The table lists the band gap and formation energy of 15 crystals of space group Imm2 that contain lead, calculated with r2SCAN in the unnamed code.

```
crystal      band gap (eV)  formation energy (eV/atom)
SrHf2PbO6              4.0                       -3.20
BaHf2PbO6              4.2                       -3.20
CaHf2PbO6              3.8                       -3.18
SrTi2PbO6              2.6                       -3.00
BaSrPb2O6              0.5                       -1.91
SiGeSnPbO8             1.2                       -1.74
MgSn2Pb2Se5            0.3                       -0.69
Hf3Pb3N8               0.2                       -0.39
ZnHgPbTe3              0.7                       -0.29
GeSn2Pb2               0.0                        0.15
InFe2Pb                0.0                        0.17
ZrSi3Ge5Pb             0.0                        0.21
SiGe5Pb4               0.0                        0.24
InFe6Pb5               0.0                        0.26
Si4Ge4PbC              0.0                        0.31
```

Replacing one element by the next heavier one in its group raises the band gap each time: CaHf2PbO6 3.8 eV, SrHf2PbO6 4.0 eV, BaHf2PbO6 4.2 eV. Where the formation energy is higher, the band gap is usually smaller.

Compare ZnHgPbTe3 with MgSn2Pb2Se5: the formation energy is -0.29 eV/atom against -0.69 eV/atom, while the band gap is 0.7 eV against 0.3 eV, so ZnHgPbTe3 has the larger band gap despite the higher formation energy. Of the crystals listed, 6 contain oxygen. Their mean band gap is 2.7 eV, while that of the others is 0.1 eV.